A look at volume per atom and density in crystals that contain magnesium

For 15 crystals that contain magnesium, we calculated the volume per atom and density. The calculations used MEAM and were carried out in LAMMPS. The mean atomic mass needs no simulation. Each formula determines it.

| crystal | structure | mean atomic mass (u) | volume per atom (Å³) | density (g/cm³) |
|---|---|---|---|---|
| MgAl7 | R-3m | 27 | 17.300 | 2.6 |
| MgAl5 | C2/m | 27 | 17.585 | 2.5 |
| MgAl3 | Cmmm | 26 | 18.157 | 2.4 |
| MgAl2 | cubic Laves | 26 | 18.970 | 2.3 |
| MgAl | P2/m | 26 | 19.816 | 2.1 |
| MgAl | Fd-3m | 26 | 19.852 | 2.1 |
| MgAl | Pmma | 26 | 19.884 | 2.1 |
| Li4Mg | C2/m | 10 | 21.302 | 0.8 |
| Mg3Al | P6_3/mmc | 25 | 21.495 | 1.9 |
| LiMg2 | P6_3/mmc | 19 | 21.671 | 1.4 |
| LiMg | P-6m2 | 16 | 22.178 | 1.2 |
| LiMg2 | P-3m1 | 19 | 22.342 | 1.4 |
| LiMg7 | P-6m2 | 22 | 22.620 | 1.6 |
| YMg2 | P6_3/mmc | 46 | 25.555 | 3.0 |
| CaMg | Cmmm | 32 | 30.605 | 1.7 |

There is a clear tendency here. The density is usually higher when the mean atomic mass is higher. CaMg and MgAl3 break the pattern. The mean atomic mass of CaMg, 32 u, is higher than the 26 u of MgAl3. Even so, its density is lower: 1.7 g/cm³ against 2.4 g/cm³.

Why is CaMg less dense than MgAl3 despite its heavier atoms? The answer lies in volume. An atom of CaMg takes up 30.605 Å³ on average. An atom of MgAl3 takes up 18.157 Å³, and that difference outweighs the mass. Crystals that contain lithium number 5 here. They have a mean density of 1.3 g/cm³, while the others have one of 2.3 g/cm³.